**Table of mean nearest-neighbour distance and density for crystals that contain nitrogen**

The mean nearest-neighbour distance and density of 9 crystals that contain nitrogen are tabulated below. I obtained them from calculations with LDA, carried out in SIESTA 5.4.2.

| crystal | mean nearest-neighbour distance (Å) | density (g/cm³) |
|---|---|---|
| TaWCN (R3m) | 2.13 | 15.4 |
| Al2InN3 (Immm) | 2.04 | 6.0 |
| YSc3In2P5N (C2/m) | 2.46 | 4.7 |
| Si3Ge3N8 (C2) | 1.76 | 4.8 |
| CaHfN2 (R-3m) | 2.27 | 8.2 |
| Ta2Nb2VMoN6 (P-6) | 2.04 | 10.1 |
| YSc4N5 (C2/m) | 2.20 | 4.9 |
| HfInN2 (P4/mmm) | 2.27 | 11.1 |
| MgZrN2 (R-3m) | 2.22 | 5.3 |

YSc3In2P5N has the largest mean nearest-neighbour distance in the table, at 2.46 Å, and Si3Ge3N8 the smallest mean nearest-neighbour distance, at 1.76 Å. I see no clear relation between mean nearest-neighbour distance and density in this table.